## Densities in a set of crystals of space group P3m1

The following table holds calculated values. It gives the densities for 12 crystals of space group P3m1. The calculations used rVV10 in the unnamed plane-wave code. Unlike the other columns, the mean atomic mass does not come from the calculations. It is read off the formula.

```
crystal	density (g/cm³)	mean atomic mass (u)
Hf2SeS3	6.278	88.69
WMo3Te3Se5	7.453	104.11
AlGe2SbTe5	5.662	103.56
SnGeSiC	5.085	57.86
SbAs5Te7Se2	5.909	103.17
GeBi3SbSe7	6.668	114.51
GaIn3Se3S	4.942	85.39
Ga2GeSb2Se7	5.542	84.03
Sn2Te5SeC	6.059	107.38
Al4B2Sb3N3	4.423	44.74
Zr2Hf3Se7S3	6.067	91.13
In5SbTe7Se2	6.194	116.47
```

Where the density is higher, the mean atomic mass is usually higher too. Compare Hf2SeS3 with AlGe2SbTe5. The density is higher for Hf2SeS3 (6.278 g/cm³ against 5.662 g/cm³). The mean atomic mass is lower for Hf2SeS3 (88.69 u against 103.56 u). This runs against the tendency. AlGe2SbTe5 has heavier atoms than Hf2SeS3. One might expect it to be denser. Yet its volume per atom is 30.4 Å³, while that of Hf2SeS3 is 23.5 Å³. Because density is mean atomic mass over volume per atom, the extra room makes AlGe2SbTe5 less dense. WMo3Te3Se5 has the highest density in the table, at 7.453 g/cm³. Al4B2Sb3N3 has the lowest, at 4.423 g/cm³. 9 crystals in the table contain selenium. Their mean density is 6.124 g/cm³. The mean for the other crystals is 5.057 g/cm³.